For this screening we calculated the densities of states near the Fermi level of 10 crystals that contain niobium using optB86b-vdW as implemented in VASP, and the results are collected in the table. The geometries used here come from an earlier relaxation with PBEsol. The mean atomic mass listed for each crystal is fixed by its formula and is not an outcome of the calculations.

| crystal | mean atomic mass (u) | DOS within 0.2 eV of the Fermi level (states/eV per atom) |
|---|---|---|
| NbGa3 (I4/mmm) | 75.5 | 0.2 |
| TiTaNbC3 (I4mm) | 59.6 | 0.3 |
| TaNb3CN3 (P3m1) | 64.2 | 0.3 |
| ZrTiNbN3 (P3m1) | 45.7 | 0.4 |
| TaNbSe5 (I4mm) | 95.5 | 0.5 |
| Nb2WMo2 (R-3m) | 112.3 | 0.5 |
| Nb2Se5 (I4/mmm) | 83.0 | 0.5 |
| NbAl4Ru5 (P4/m) | 70.6 | 0.6 |
| Nb6GePb (P-6m2) | 104.7 | 1.1 |
| HfNb (Cm) | 135.7 | 1.4 |

There is a general tendency for a higher mean atomic mass to come with a higher density of states near the Fermi level, with some exceptions. Compare ZrTiNbN3 with NbGa3: the density of states near the Fermi level is higher for ZrTiNbN3 (0.4 states/eV per atom against 0.2 states/eV per atom), while the mean atomic mass is lower (45.7 u against 75.5 u). The density of states near the Fermi level spans from 0.2 states/eV per atom for NbGa3 up to 1.4 states/eV per atom for HfNb. The calculations cover every crystal listed, but they don't show whether each one can be made, and some exist only on paper so far.